# Calculated densities of states near the Fermi level of crystals of space group P2/m

This table lists the densities of states near the Fermi level of 11 crystals of space group P2/m, which I calculated with LDA in FLEUR MaX-R8.1. I took the crystal structures as relaxed with PBE+D3(BJ) and did not relax them again. The column with the mean atomic mass comes from the formulas, not from the calculations.

```
crystal    DOS within 0.2 eV of the Fermi level (states/eV per atom)  mean atomic mass (u)
TiSnSe2S2                                                       0.28                  64.8
HfNbS4                                                          0.38                  66.6
NiPdTe4                                                         0.49                 112.6
TaSnSe4                                                         0.43                 102.6
VInSe4                                                          0.59                  80.3
HfTaSe4                                                         0.36                 112.6
PdPtS4                                                          0.24                  71.6
TiSnS4                                                          0.19                  49.1
HfTaTe2S2                                                       0.50                 113.1
ScNbS4                                                          0.14                  44.4
ScNbSe4                                                         0.23                  75.6
```

As a rule, the mean atomic mass is higher where the density of states near the Fermi level is higher, though not in every case. VInSe4 has a higher density of states near the Fermi level than HfTaSe4 (0.59 states/eV per atom against 0.36 states/eV per atom), yet its mean atomic mass is lower (80.3 u against 112.6 u).